The values in the following table are the maximum shift of a host atom and defect formation energy of 9 hydrogen interstitials. I obtained them from PET-OMAD-S+D3(BJ) calculations carried out in UPET 0.3.1.

\begin{tabular}{lrrrr}
\hline
crystal & crystal structure & defect & max. shift of a host atom (Å) & defect formation energy (eV) \\
\hline
GaSb & wurtzite & H interstitial, cell of 37 atoms & 0.92 & 1.1 \\
Sb4Te3S3 & R3m & H interstitial, cell of 31 atoms & 0.36 & 0.8 \\
Al2GaInSe6 & R3 & H interstitial, cell of 31 atoms & 0.31 & 0.6 \\
AlInS3 & R3c & H interstitial, cell of 31 atoms & 0.22 & 0.7 \\
Sb2Se3 & R-3m & H interstitial, cell of 36 atoms & 0.19 & 0.6 \\
HfSiC2 & R3m & H interstitial, cell of 29 atoms & 0.13 & -0.4 \\
SiC & zinc blende & H interstitial, cell of 55 atoms & 0.12 & 1.5 \\
Au2O3 & Fdd2 & H interstitial, cell of 31 atoms & 0.08 & -1.0 \\
WS2 & P6\_3/mmc & H interstitial, cell of 25 atoms & 0.03 & 0.8 \\
\hline
\end{tabular}

I find no clear connection between defect formation energy and maximum shift of a host atom among these crystals. Of the crystals listed, the H interstitial in SiC has the highest defect formation energy, 1.5 eV, and the H interstitial in Au2O3 the lowest, -1.0 eV.

The defects are neutral, and their energies are for atoms exchanged with the pure elements.